## Films that contain germanium: calculated surface energy, electron affinity and ionisation energy

For 9 films that contain germanium, the surface energy, electron affinity and ionisation energy were calculated with LDA. The program used was CP2K. The table below shows the results.

| crystal | crystal structure | film | surface energy (J/m²) | electron affinity (eV) | ionisation energy (eV) |
|---|---|---|---|---|---|
| Ge3N4(0001) | P6_3/m | 7.7 Å | 2.44 | 5.108 | 6.1 |
| Al2Ge2O7(001) | C2/c | 4.6 Å | 1.70 | 3.213 | 6.7 |
| GeO2(001) | rutile | 5.8 Å | 1.59 | 5.850 | 8.3 |
| SiGeO4(100) | P-42_1m | 4.3 Å | 1.44 | 5.654 | 9.0 |
| SiGePbC(11-20) | P3m1 | 7.6 Å | 0.98 | 4.660 | 4.7 |
| SiGe2Pb(11-20) | P3m1 | 4.2 Å | 0.80 | 4.573 | 5.0 |
| CdGeAs2(110) | I-42d | 12.6 Å | 0.68 | 4.419 | 5.0 |
| Sc2GeTe4(100) | I-4m2 | 8.7 Å | 0.42 | 4.489 | 4.9 |
| GeSb2Te2Se2(10-11) | R-3m | 10.6 Å | 0.40 | 4.611 | 4.7 |

Of all crystals in the table, Ge3N4(0001) has the highest surface energy and GeSb2Te2Se2(10-11) the lowest. The table shows a tendency for the surface energy to increase with the ionisation energy. Some crystals do not fit this tendency. SiGeO4(100) and Ge3N4(0001) do not follow this tendency. SiGeO4(100) has the higher ionisation energy (9.0 eV against 6.1 eV), but its surface energy is lower (1.44 J/m² against 2.44 J/m²). CdGeAs2(110) and SiGePbC(11-20) break the tendency too. The ionisation energy of CdGeAs2(110) is higher, at 5.0 eV compared with 4.7 eV for SiGePbC(11-20), but its surface energy is lower, at 0.68 J/m² compared with 0.98 J/m². If we take the 3 crystals that contain oxygen, their average surface energy is 1.58 J/m². The remaining crystals average 0.95 J/m².